We calculated the mean nearest-neighbour distance and surface energy for 12 films with (010) faces that contain silicon with MACE-MPA-0 in MACE 0.3.16, and the results are listed below.

| crystal | crystal structure | film | mean nearest-neighbour distance (Å) | surface energy (J/m²) |
|---|---|---|---|---|
| CeSi(010) | Pnma | 5.8 Å | 2.7143 | 1.002 |
| TiSi(010) | Cmmm | 8.2 Å | 2.6063 | 1.227 |
| TiSiGe(010) | C2/c | 4.2 Å | 2.5762 | 1.430 |
| ZrWSi(010) | Ima2 | 6.2 Å | 2.5103 | 2.569 |
| TiTaSi4(010) | Amm2 | 5.3 Å | 2.4788 | 2.091 |
| PdSi(010) | Pnma | 5.2 Å | 2.4229 | 1.295 |
| ScVSi2Ge2(010) | Amm2 | 3.6 Å | 2.4133 | 1.238 |
| CoPtSiGe(010) | Pmc2_1 | 18.1 Å | 2.3157 | 1.607 |
| Ni2SiGe(010) | Pmc2_1 | 11.5 Å | 2.3041 | 1.861 |
| CoCuSi2(010) | Pmn2_1 | 15.5 Å | 2.2862 | 1.673 |
| Si2GeC(010) | Cm | 6.9 Å | 1.9963 | 1.103 |
| SiGeO4(010) | P2_12_12 | 4.7 Å | 1.6648 | 0.593 |

The highest surface energy belongs to ZrWSi(010) (2.569 J/m²), and the lowest to SiGeO4(010) (0.593 J/m²). For this set of crystals, there is no clear link between the mean nearest-neighbour distance and the surface energy.